Calculated band gaps of crystals that contain oxygen

To get a feel for how such data can be read, we start from a table of 6 crystals that contain oxygen. Their band gaps were calculated with B3LYP+D3(BJ)-ATM in the unnamed plane-wave code. It is important to know that the atomic positions and cell shapes came from an earlier relaxation with PBEsol. The mean atomic mass in the table is not a result of the calculations. It follows directly from the chemical formula.

| crystal | structure | band gap (eV) | mean atomic mass (u) |
|---|---|---|---|
| Ba2ScNbO6 | P4/mmm | 2.1 | 51 |
| ScInCu2O4 | C2/m | 3.0 | 44 |
| YAlO3 | cubic perovskite | 4.8 | 33 |
| Ti2SnO6 | C2 | 5.6 | 34 |
| YAlO3 | I4/mcm | 5.7 | 33 |
| YAlO3 | R-3c | 7.2 | 33 |

If we sort the table by band gap, YAlO3 (R-3c) comes out on top with 7.2 eV, and Ba2ScNbO6 sits at the bottom with 2.1 eV. In most cases, the crystal with the higher mean atomic mass of a pair is also the one whose band gap is smaller, so one property tends to fall as the other rises. We should not expect the rule to hold for every pair. For Ti2SnO6 and YAlO3 (cubic perovskite), the mean atomic mass values are 34 u and 33 u, so Ti2SnO6 has the higher one, but the band gap values are 5.6 eV and 4.8 eV, and the band gap of Ti2SnO6 is larger. If we separate the crystals that contain yttrium from the others, we find a mean band gap of 5.9 eV for these 3 and 3.6 eV for the remaining ones.